A table of formation energy, density and mean nearest-neighbour distance for crystals of space group P4mm

The table below lists the formation energy, density and mean nearest-neighbour distance of 8 crystals of space group P4mm. All values were calculated with r2SCAN+rVV10 in VASP 6.6.1.

```
crystal     formation energy (eV/atom)  density (g/cm³)  mean nearest-neighbour distance (Å)
LiNbSe3                        -0.7286            3.851                                2.471
SnPbBr2O2                      -1.2186            7.027                                2.513
MgGeO3                         -2.1264            4.293                                1.861
LiNbS3                         -1.0023            2.581                                2.341
MgCd2Sn3O6                     -1.3667            5.843                                2.168
BiFeO3                         -1.5520            8.026                                1.984
Zn2CdSn3O6                     -1.2018            5.779                                2.117
LiNbO3                         -2.6492            3.844                                1.941
```

For the crystals listed, density and formation energy appear to be unrelated. If we separate the 3 crystals that contain niobium from the rest, we find an average density of 3.425 g/cm³ for this group and 6.194 g/cm³ for the remaining crystals.

For LiNbSe3 the density is 3.851 g/cm³ and for LiNbO3 it is 3.844 g/cm³, almost the same value. The formation energy, on the other hand, is -0.7286 eV/atom for LiNbSe3 and -2.6492 eV/atom for LiNbO3. The density ranges from 2.581 g/cm³ for LiNbS3 to 8.026 g/cm³ for BiFeO3.